This table lists 10 sheets that contain hafnium together with their mean nearest-neighbour distance, ionisation energy and energy above the bulk, each computed with PBE+D3(BJ) as implemented in the unnamed code.

```
crystal,form,mean nearest-neighbour distance (Å),ionisation energy (eV),energy above the bulk (J/m²)
HfSe2,5 layers,2.67,5.4,0.5
Hf4Se3S5,2 layers,2.57,5.9,0.5
HfSeS,4 layers,2.58,5.7,0.4
Hf2Se3S,single layer,2.62,5.6,0.4
Zr3Hf2S10,single layer,2.55,6.4,0.4
ZrHfS4,single layer,2.55,6.4,0.4
ZrHf2S6,single layer,2.55,6.4,0.4
ZrHf2Te2S4,2 layers,2.61,5.4,0.4
Hf3SeS5,single layer,2.55,6.0,0.4
ZrHfSn2S8,single layer,2.54,6.6,0.3
```

The ionisation energy and the mean nearest-neighbour distance broadly move in opposite directions: where the former is higher, the latter is usually smaller. Hf2Se3S and ZrHf2Te2S4 run counter to this tendency. The ionisation energy of Hf2Se3S (5.6 eV) exceeds that of ZrHf2Te2S4 (5.4 eV), whereas the mean nearest-neighbour distance of Hf2Se3S (2.62 Å) is larger than that of ZrHf2Te2S4 (2.61 Å). The 5 crystals that contain selenium have a mean ionisation energy of 5.7 eV, compared with 6.2 eV for the remainder.